Computed density and mean nearest-neighbour distance of selected crystals that contain zinc

The table lists the density and mean nearest-neighbour distance of 16 crystals that contain zinc, calculated with PET-MAD-S 1.6 in UPET.

| crystal | structure | density (g/cm³) | mean nearest-neighbour distance (Å) |
|---|---|---|---|
| ZnCd2Pt | P4/mmm | 11.6 | 2.815 |
| HfZn3AlGa2 | C2/m | 7.2 | 2.760 |
| ZnHg3Se2S2 | P3m1 | 7.1 | 2.526 |
| MgZn2Ag | Heusler | 6.9 | 2.745 |
| SrZnCuGe2 | I-4m2 | 6.3 | 2.678 |
| ZnCdTeSe | Pmm2 | 5.6 | 2.582 |
| ZnCdTeSe | Cm | 5.6 | 2.573 |
| MgZn2 | cubic Laves | 5.4 | 2.716 |
| Zn3Te2S | C222 | 5.3 | 2.471 |
| Zn3CdTe2S2 | Amm2 | 5.1 | 2.475 |
| CaZnO2 | R-3m | 4.9 | 2.245 |
| ZnCd3S4 | P-43m | 4.6 | 2.422 |
| Mg2Zn3Te4S | Cm | 4.6 | 2.559 |
| Zn3Be2SeS4 | R3m | 3.9 | 2.207 |
| MgZn4S5 | I-4m2 | 3.7 | 2.349 |
| Mg2ZnAs2P4 | P-42m | 3.4 | 2.475 |

Crystals with a higher density tend to have a larger mean nearest-neighbour distance. For ZnHg3Se2S2 and MgZn2 the trend does not hold: ZnHg3Se2S2 has the higher density (7.1 g/cm³, 5.4 g/cm³ for MgZn2), and its mean nearest-neighbour distance of 2.526 Å is smaller than the 2.716 Å of MgZn2. A second exception is CaZnO2 against Mg2ZnAs2P4: the density of CaZnO2 is higher (4.9 g/cm³ against 3.4 g/cm³), yet its mean nearest-neighbour distance is smaller (2.245 Å against 2.475 Å). ZnCd2Pt has the largest mean nearest-neighbour distance in the table (2.815 Å), and Zn3Be2SeS4 has the smallest mean nearest-neighbour distance (2.207 Å).

Calculations of this type do not determine synthesisability. Several of the crystals considered may exist only on paper.